# Calculated lattice parameter b, formation energy and mean nearest-neighbour distance across crystals of space group Pm that contain germanium

Listed below are 12 crystals of space group Pm that contain germanium with their lattice parameter b, formation energy and mean nearest-neighbour distance, all calculated with PBEsol in CP2K 2026.2.

```
crystal      b (Å)  formation energy (eV/atom)  mean nearest-neighbour distance (Å)
Zr3HfSi2Ge2  3.845                      −0.896                                2.645
HfTi3Si2Ge2  3.720                      −0.724                                2.556
Pt2Ir2SiGe3  3.683                      −0.476                                2.456
PdPt3Si3Ge   3.632                      −0.635                                2.445
PdPt3Si2Ge2  3.629                      −0.593                                2.468
Ni2PdPtGe4   3.603                      −0.362                                2.433
Ni6Pd2Si7Ge  3.404                      −0.521                                2.312
Ni4Si3Ge     3.382                      −0.501                                2.284
Pt2Ru2Si3Ge  3.190                      −0.608                                2.429
TiPtSiGe     3.121                      −0.555                                2.534
Si5Ge2SnC4   2.955                       0.560                                1.961
TiNiSiGe     2.925                      −0.417                                2.422
```

Zr3HfSi2Ge2 has the largest lattice parameter b in the table, at 3.845 Å, and TiNiSiGe the smallest, at 2.925 Å. Across the table, mean nearest-neighbour distance mostly increases along with lattice parameter b, so a larger lattice parameter b tends to mean a larger mean nearest-neighbour distance. For Ni2PdPtGe4 (lattice parameter b 3.603 Å, mean nearest-neighbour distance 2.433 Å) and TiPtSiGe (lattice parameter b 3.121 Å, mean nearest-neighbour distance 2.534 Å), the tendency fails: the larger lattice parameter b belongs to Ni2PdPtGe4, yet its mean nearest-neighbour distance is smaller.